### Table of mean nearest-neighbour distance and lattice parameter c for crystals of the CdI2 type

For 8 crystals of the CdI2 type, the mean nearest-neighbour distance and lattice parameter c were computed with r2SCAN+D3(BJ) using VASP 6.6.1, and the results are collected in the following table.

| crystal | mean nearest-neighbour distance (Å) | c (Å) |
|---|---|---|
| SnS2 | 2.566 | 5.948 |
| SnTe2 | 3.020 | 5.804 |
| BaGe2 | 2.834 | 5.338 |
| SrGe2 | 2.761 | 5.131 |
| BiS2 | 2.775 | 5.098 |
| PtS2 | 2.387 | 5.080 |
| TaO2 | 2.070 | 4.684 |
| GeO2 | 1.912 | 4.567 |

The mean nearest-neighbour distances roughly follow the lattice parameters c, with the larger mean nearest-neighbour distances found mostly among the crystals of larger lattice parameter c. This does not hold for SnS2 compared with BaGe2. With a larger lattice parameter c, 5.948 Å versus 5.338 Å, SnS2 nonetheless has a smaller mean nearest-neighbour distance, 2.566 Å versus 2.834 Å. The smallest lattice parameter c was calculated for GeO2, 4.567 Å, whereas SnS2 reaches the largest lattice parameter c in the set, 5.948 Å.